The table lists effective hole mass and effective electron mass for 9 crystals that contain nitrogen, calculated with revTPSS in VASP. Geometry relaxation was done separately, with PBEsol. Mean atomic mass needs no calculation. The formula fixes it.

| crystal | structure | hole mass (mₑ) | electron mass (mₑ) | mean atomic mass (u) |
|---|---|---|---|---|
| Li3InH8N4 | I-4 | 2.462 | 1.2 | 12.48 |
| AlB2PN2 | P3m1 | 0.364 | 0.5 | 17.93 |
| InB3N4 | P-43m | 1.039 | 0.9 | 25.41 |
| GaAlN2 | P-4m2 | 0.492 | 0.2 | 31.18 |
| Ga3AlN4 | Amm2 | 0.455 | 0.2 | 36.52 |
| Sc3InN4 | C2/m | 0.421 | 0.4 | 38.21 |
| InAlN2 | Cm | 0.401 | 0.1 | 42.45 |
| Sc2AsN | Cm | 0.495 | 1.4 | 44.71 |
| Ga3InN4 | Amm2 | 0.229 | 0.1 | 47.50 |

The effective electron mass and the effective hole mass tend to increase together across the table. Compare AlB2PN2 with GaAlN2: effective electron mass 0.5 mₑ and 0.2 mₑ, effective hole mass 0.364 mₑ and 0.492 mₑ. Here the larger effective electron mass comes with the smaller effective hole mass. The effective hole mass ranges from 0.229 mₑ for Ga3InN4 to 2.462 mₑ for Li3InH8N4.